Calculations with r2SCAN in the unnamed plane-wave code provided the mean nearest-neighbour distance, density and formation energy of the 8 crystals of space group P6_3/mmc collected in the following table. The mean atomic mass follows from the formula of each compound and is included for reference, not as a calculated result.

```
crystal     mean nearest-neighbour distance (Å)  density (g/cm³)  formation energy (eV/atom)  mean atomic mass (u)
ZnSiPb                                   2.9184             7.73                      0.5817                 100.2
LiSiPb                                   2.9026             6.33                      0.1339                  80.7
HfCr2                                    2.6177            10.68                      0.1149                  94.2
ZrNi3                                    2.4991             8.65                     -0.4448                  66.8
LiNbBr3                                  2.5130             3.42                     -1.0486                  67.9
Ba2Mn2As2O                               2.5004             5.34                     -1.4446                  78.6
Zr4AlN3                                  2.3614             6.34                     -1.5920                  54.2
CuScO2                                   1.8952             4.59                     -2.6016                  35.1
```

The mean nearest-neighbour distance ranges from 1.8952 Å for CuScO2 to 2.9184 Å for ZnSiPb. Crystals with a higher mean atomic mass generally have a larger mean nearest-neighbour distance as well, although the relation is not strict. A counterexample is provided by HfCr2 and LiSiPb. With a mean atomic mass of 94.2 u, HfCr2 exceeds the 80.7 u of LiSiPb in this respect, yet its mean nearest-neighbour distance is smaller: 2.6177 Å, as opposed to 2.9026 Å for LiSiPb.